# Calculated volume per atom, maximum atomic spin moment and formation energy for crystals that contain cobalt

The following table covers 7 crystals that contain cobalt and gives their volume per atom, maximum atomic spin moment and formation energy as calculated with PBE in VASP. Unlike the other columns, the mean atomic mass follows from the formula rather than from the calculations.

```
crystal	volume per atom (Å³)	max. spin moment of an atom (μB)	mean atomic mass (u)	formation energy (eV/atom)
HfCd8Co4 (I4/mmm)	18.0	1.43	101	0.22
La2Zn2CoRh (Pnma)	20.2	0.00	95	-0.42
Co2Cu2Ag (R3m)	12.9	1.73	71	0.26
Sc11Co3Ir (Fm-3m)	19.4	0.00	58	-0.31
MnFeCoNi (Amm2)	11.8	3.27	57	-0.01
SrCa4Co5 (P2_1/m)	23.2	1.20	54	0.17
MgCoNi (Amm2)	13.2	1.42	47	-0.12
```

The volume per atom and the maximum atomic spin moment mostly move in opposite directions across the table. One exception is SrCa4Co5 compared with Sc11Co3Ir. Its volume per atom is larger (23.2 Å³ against 19.4 Å³), while its maximum atomic spin moment is larger (1.20 μB against 0.00 μB).

With PBE, volumes usually run slightly above measured values, so densities run slightly low.